## Numerical experiment: minimum optical phonon frequency, formation energy, maximum zone-centre phonon frequency without LO shift and mean nearest-neighbour distance of crystals that contain fluorine

For each of 8 crystals that contain fluorine, the minimum optical phonon frequency, formation energy, maximum zone-centre phonon frequency without LO shift and mean nearest-neighbour distance were calculated with SevenNet-0 in SevenNet and entered in the table below.

```
crystal     structure  min. optical phonon at Γ (cm⁻¹)  formation energy (eV/atom)  max. phonon at Γ, no LO shift (cm⁻¹)  mean nearest-neighbour distance (Å)
Pb2ClF3           R3m                             37.4                      -2.067                                293.78                                2.560
Cs2SnPbF6      P4/mmm                           -183.3                      -2.482                                333.73                                2.608
CuSbF4           R-3m                           -131.3                      -1.710                                373.36                                2.282
Ba3HfF10         Pmmm                            -85.0                      -3.778                                520.58                                2.392
NaLiBi2F12       R-3m                            -53.5                      -2.116                                552.07                                2.058
Cs4HBr2F         Cmmm                           -120.5                      -1.574                                683.78                                3.176
NbNF           Pmn2_1                             96.5                      -1.658                                694.10                                2.071
NaH6SeO6F          R3                            127.3                      -1.132                               3223.56                                1.190
```

Sorting the table by maximum zone-centre phonon frequency without LO shift shows the formation energy increasing for the most part. Ba3HfF10 and Pb2ClF3 do not fit the pattern. With 520.58 cm⁻¹, Ba3HfF10 has a higher maximum zone-centre phonon frequency without LO shift than Pb2ClF3 with 293.78 cm⁻¹, yet the formation energy of Ba3HfF10 (-3.778 eV/atom) is lower than that of Pb2ClF3 (-2.067 eV/atom). The highest formation energy belongs to NaH6SeO6F (-1.132 eV/atom) and the lowest to Ba3HfF10 (-3.778 eV/atom).

By convention, imaginary phonon frequencies are entered in the table as negative numbers, and their presence shows that the structure is not stable as modelled.